Each row of the table below is one of 13 crystals of space group R-3m. The columns give the net spin moment per atom and formation energy, which we calculated with PBE in the unnamed code.

```
crystal     net moment per atom (μB)  formation energy (eV/atom)
Mn3SnO                          0.00                     −0.2930
Fe4Pd3                          1.76                      0.0421
Au4Ru                           0.20                      0.2000
GdYSb2                          1.74                     −1.1778
Ni4Pd                           0.61                      0.0642
GdYBi2                          1.74                     −0.9264
CaNi4S8                         0.13                     −0.4841
FeCo2Au4                        0.93                      0.2554
Mn3SnC                          0.00                     −0.0760
InFe2Co4Sb                      1.42                      0.0517
Co3Ir                           1.38                      0.0785
GaTlFe2Co4                      1.28                      0.0823
TiMn2B6                         0.41                     −0.5064
```

The formation energy was highest for FeCo2Au4 at 0.2554 eV/atom and lowest for GdYSb2 at −1.1778 eV/atom. We also compared the net spin moment per atom with the formation energy, but in this table the two showed no clear relation. Fe4Pd3 and GdYBi2 had nearly the same net spin moment per atom (1.76 μB and 1.74 μB), but their formation energy differed clearly: 0.0421 eV/atom against −0.9264 eV/atom.